### Results for crystals that contain copper, elastic constant C12, elastic constant C13 and volume per atom

The table lists the elastic constant C12, elastic constant C13 and volume per atom of 6 crystals that contain copper. All values were calculated with PET-OMAD-S in UPET.

| crystal | structure | C12 (GPa) | C13 (GPa) | volume per atom (Å³) |
|---|---|---|---|---|
| Al3CuTe2S3 | P-62m | 265.51 | 31 | 27.2 |
| Al2Cu5Rh | R-3m | 123.38 | 83 | 12.2 |
| AlCu2Ag2 | I4mm | 114.64 | 117 | 14.1 |
| MgCu2SeS2 | P3m1 | 65.24 | 53 | 19.4 |
| HfCu4S4 | I-42m | 56.13 | 66 | 17.6 |
| Cu2HgPbTe4 | I-42m | 41.12 | 41 | 30.4 |

At the top of the range in volume per atom stands Cu2HgPbTe4, with 30.4 Å³. At the bottom stands Al2Cu5Rh, with 12.2 Å³. When the crystals are compared, a higher elastic constant C13 is usually matched by a smaller volume per atom. AlCu2Ag2 is an exception. Its elastic constant C13 is higher than that of Al2Cu5Rh (117 GPa against 83 GPa). Yet its volume per atom, 14.1 Å³, is larger than that of Al2Cu5Rh, 12.2 Å³.